We look at 19 films with (10-10) faces. Their ionisation energy, minimum direct gap and electron affinity were calculated with r2SCAN. The code was the unnamed code. These calculations start from structures relaxed with PBE.

```
crystal               crystal structure                     film  ionisation energy (eV)  minimum direct gap (eV)  electron affinity (eV)
MgZn3CdHgO6(10-10)                    –  10 Å, Hg at the surface                    6.26                    1.583                   4.681
MgZn3Cd2O6(10-10)                     –  10 Å, Cd at the surface                    5.96                    1.486                   4.471
MgZn4O5(10-10)                        –  14 Å, Mg at the surface                    5.30                    1.513                   3.790
Cd6TeSe2S3(10-10)                  P31m                    6.5 Å                    6.04                    2.165                   3.873
AlGa5N6(10-10)                     P31m                    4.8 Å                    5.77                    1.662                   4.111
Ge(10-10)                           R-3          6.5 Å, H-capped                    5.01                    1.119                   3.938
Al5InN6(10-10)                     P31m                   14.4 Å                    6.25                    2.909                   3.337
HgTe(10-10)                      P3_221                   13.7 Å                    4.98                    0.959                   4.016
CdS(10-10)                     wurtzite                    7.3 Å                    6.21                    1.988                   4.218
MgZn3CdGeO6(10-10)                    –  10 Å, Ge at the surface                    5.90                    1.684                   4.266
Ga5InAs3P3(10-10)                  P31m                   18.1 Å                    5.20                    1.327                   3.870
Mg2Zn3SnSe3S3(10-10)               P31m                   18.1 Å                    4.98                    1.656                   3.328
ZnS(10-10)                       P6_3mc                    6.7 Å                    6.19                    2.604                   3.587
CaLiAs(10-10)                     P-62m                   18.6 Å                    3.06                    1.226                   1.832
Zn4CdO5(10-10)                        –  14 Å, Cd at the surface                    5.10                    0.792                   4.307
ZnO(10-10)                            –  14 Å, Zn at the surface                    6.02                    1.208                   4.809
Ga6Sb3AsP2(10-10)                  P31m                   12.5 Å                    4.84                    0.854                   3.990
CdPbTe2(10-10)                     R-3m                    5.2 Å                    4.82                    0.915                   3.919
SiGe(10-10)                        R-3m          5.7 Å, H-capped                    5.12                    1.859                   3.271
```

Minimum direct gap and ionisation energy tend to go together. Where the minimum direct gap is larger, the ionisation energy is usually higher too. The tendency does not hold for Mg2Zn3SnSe3S3(10-10) and ZnO(10-10). The minimum direct gap is 1.656 eV for Mg2Zn3SnSe3S3(10-10) and 1.208 eV for ZnO(10-10). The ionisation energy is 4.98 eV for Mg2Zn3SnSe3S3(10-10) and 6.02 eV for ZnO(10-10), so lower for Mg2Zn3SnSe3S3(10-10).